Volume per atom and transverse speed of sound across crystals of space group Cm

The table lists volume per atom and transverse speed of sound for 15 crystals of space group Cm, all computed with PET-OMat-S+D3(BJ) in UPET.

```
crystal        volume per atom (Å³)  transverse speed of sound (km/s)
Al3SbAsP                      23.76                              3.19
Ga2AsP                        21.50                              3.05
Hf3VO8                        13.89                              2.68
Al2GaInSbAsP2                 24.07                              2.54
Y2VInO7                       15.66                              2.47
Ga3InSbAs3                    25.68                              2.43
Al2InSb2As                    28.58                              2.37
GaIn5As6                      27.59                              2.19
GaIn2SbAs2                    28.56                              2.15
Zn3HgSe4                      24.28                              1.90
MgMnSe2                       25.22                              1.85
Bi3SbTe5Se                    32.44                              1.55
Bi3SbTe5S                     32.30                              1.54
Zn2Hg3Te4Se                   30.98                              1.50
MnCdTe2                       32.49                              1.35
```

Where the transverse speed of sound is higher, the volume per atom is mostly smaller. One exception is Al2InSb2As. Its transverse speed of sound is higher than that of MgMnSe2 (2.37 km/s vs 1.85 km/s), but its volume per atom is larger (28.58 Å³ vs 25.22 Å³). At 32.49 Å³, the volume per atom of MnCdTe2 is the largest here. The volume per atom of Hf3VO8, 13.89 Å³, is the smallest.